**Table of density of states near the Fermi level and distance to the site's neighbours for point defects in crystals that contain aluminium**

For 14 point defects in crystals that contain aluminium, the table gives the density of states near the Fermi level and distance to the site's neighbours as calculated with r2SCAN+rVV10 using the unnamed code.

```
crystal       crystal structure                      defect  DOS within 0.4 eV of the Fermi level (states/eV per atom)  mean distance to neighbours (Å)
AlGa8Ni6                    R-3  Ge-doped, cell of 30 atoms                                                       0.26                             2.38
Al5GaAs3N3                 P3m1                       5% Hg                                                       0.08                             2.43
Al3Ni2                    P-3m1  Co-doped, cell of 45 atoms                                                       0.28                             2.51
BaAl4                    I4/mmm                       5% Si                                                       0.26                             2.64
AlAs                  NiAs type  Ga-doped, cell of 48 atoms                                                       0.19                             2.65
MnAlGe                   P4/nmm  In-doped, cell of 24 atoms                                                       0.35                             2.71
Al5Mo                    P6_322                    12.5% Mn                                                       0.21                             2.73
Al3Ni                      Cmmm                      25% Pd                                                       0.37                             2.75
AlRu                  CsCl type  Pb-doped, cell of 32 atoms                                                       0.58                             2.78
TiAl                     P4/mmm  Cd-doped, cell of 32 atoms                                                       0.83                             2.88
Al7Cu                      P2/m  Pb-doped, cell of 32 atoms                                                       0.37                             2.95
Mg2AlIn                    P2/m  Zn-doped, cell of 32 atoms                                                       0.37                             3.10
CaAl2Ni3                 P6/mmm  Ba-doped, cell of 36 atoms                                                       0.42                             3.23
Ba10Al10InBi               Pmm2                        5% Y                                                       0.46                             3.93
```

- The largest distance to the site's neighbours is found for Ba10Al10InBi with 5% Y and the smallest for Ge-doped AlGa8Ni6, with 3.93 Å and 2.38 Å.
- Crystals with a higher density of states near the Fermi level tend to have a larger distance to the site's neighbours, though not in every case.
- Co-doped Al3Ni2 has a higher density of states near the Fermi level than Al5Mo with 12.5% Mn (0.28 states/eV per atom against 0.21 states/eV per atom). Its distance to the site's neighbours, at 2.51 Å, is nevertheless smaller than the 2.73 Å of Al5Mo with 12.5% Mn.
- The tendency also fails for Pb-doped AlRu compared with Zn-doped Mg2AlIn. Although Pb-doped AlRu has a higher density of states near the Fermi level, 0.58 states/eV per atom against 0.37 states/eV per atom, its distance to the site's neighbours is smaller: 2.78 Å against 3.10 Å.